The table below lists the mean nearest-neighbour distance and band gap of 13 single layers, as calculated with rVV10 in VASP 6.6.1.

| crystal | mean nearest-neighbour distance (Å) | band gap (eV) |
|---|---|---|
| C | 1.4267 | 0.000 |
| BN | 1.4523 | 4.430 |
| ReWSeS3 | 2.4472 | 0.000 |
| Sc2CCl2 | 2.4511 | 0.893 |
| CoCl2 | 2.4542 | 0.495 |
| Ti2SeS3 | 2.4567 | 0.000 |
| CdNiCl4 | 2.4826 | 1.397 |
| TiSeS | 2.4853 | 0.000 |
| NbS2 | 2.5142 | 0.000 |
| TiPBr | 2.5217 | 1.337 |
| InSbSe3 | 2.8213 | 0.659 |
| FeI2 | 2.8515 | 0.000 |
| SnSb2Te4 | 3.1181 | 0.633 |

For this set, the band gap and the mean nearest-neighbour distance appear to be unrelated. SnSb2Te4 shows the largest mean nearest-neighbour distance in the table (3.1181 Å), while the smallest belongs to C (1.4267 Å).